## Table of formation energy, effective hole mass and volume per atom for crystals that contain silicon

The calculations covered 9 crystals that contain silicon. They were done in CP2K with PBE. The table records the formation energy, effective hole mass and volume per atom for each.

| crystal | structure | formation energy (eV/atom) | hole mass (mₑ) | volume per atom (Å³) |
|---|---|---|---|---|
| Si2SnCO8 | Immm | -1.2611 | 1.7 | 9.322 |
| TiSi5C6 | P31m | -0.2014 | 1.6 | 10.910 |
| Y3Si6N11 | P4bm | -1.3634 | 1.6 | 12.146 |
| ZnSiN2 | P3m1 | -0.4500 | 0.7 | 10.796 |
| Si3Ge2O10 | Imm2 | -2.1857 | 2.0 | 23.067 |
| SiGe | P3m1 | 0.0284 | 0.1 | 22.024 |
| Lu2Si2O7 | C2/m | -3.1544 | 2.9 | 12.861 |
| BaZrSi2O7 | Imma | -2.6017 | 1.1 | 11.128 |
| ZrTiSi2N4O2 | P1 | -1.7381 | 1.9 | 14.722 |

Of all the crystals, Lu2Si2O7 reached the largest effective hole mass: 2.9 mₑ. SiGe had the smallest effective hole mass: 0.1 mₑ. A higher formation energy generally went with a smaller effective hole mass. This was a tendency, not a strict rule. An exception appeared with Si2SnCO8. Its formation energy of -1.2611 eV/atom exceeded the -2.6017 eV/atom of BaZrSi2O7. Its effective hole mass of 1.7 mₑ was nonetheless larger than that of BaZrSi2O7, which was 1.1 mₑ. The mean effective hole mass was 1.9 mₑ for the 5 crystals that contain oxygen. It was 1.0 mₑ for all other crystals.

With PBE, volumes tend to be a little too large. So densities tend to be a little too low.